The following table lists 14 crystals of four elements together with their mean nearest-neighbour distance and formation energy, values that were obtained from MACE-MPA-0 calculations carried out in MACE 0.3.16. Whereas the other quantities were calculated, the mean atomic mass is obtained directly from the formula of each crystal.

```
crystal,structure,mean atomic mass (u),mean nearest-neighbour distance (Å),formation energy (eV/atom)
Sc2AlBN4,Pm,23,1.791,-1.30
MgSc2GeO6,P2_1/c,28,1.959,-2.95
NaAl3Ag2O6,C2/m,35,2.088,-2.16
Ti2Nb2CN3,I4/mmm,42,2.151,-1.22
GaIn6BN8,P-42m,55,1.945,-0.03
Sr2TaInO6,I4/m,57,2.143,-2.84
FeCo2Ni4Pd,P-4m2,64,2.509,0.00
LiCrAsI,P3m1,65,2.696,-0.38
HfNb2NiSi4,Pm,67,2.436,-0.53
V4Co3Ni5Sn4,P-43m,72,2.596,-0.09
NaLiFe2Bi2,P4mm,93,2.808,0.08
BaZnAsI,Pmm2,101,2.898,-0.84
GaAuPd2Sn,P3m1,120,2.658,-0.35
InCu3Au3Sn5,P3m1,124,2.703,-0.10
```

There is a general tendency for the mean atomic mass to increase along with the mean nearest-neighbour distance: a larger mean nearest-neighbour distance usually goes together with a higher mean atomic mass. NaAl3Ag2O6 runs against this tendency: its mean nearest-neighbour distance of 2.088 Å is larger than that of GaIn6BN8 (1.945 Å), yet its mean atomic mass, 35 u, is lower than the 55 u found for GaIn6BN8.

Of all the crystals listed, BaZnAsI shows the largest mean nearest-neighbour distance (2.898 Å), while the smallest mean nearest-neighbour distance belongs to Sc2AlBN4 (1.791 Å). A close match in mean nearest-neighbour distance does not guarantee a similar mean atomic mass: LiCrAsI and GaAuPd2Sn, with 2.696 Å and 2.658 Å, have a mean atomic mass of 65 u and 120 u respectively.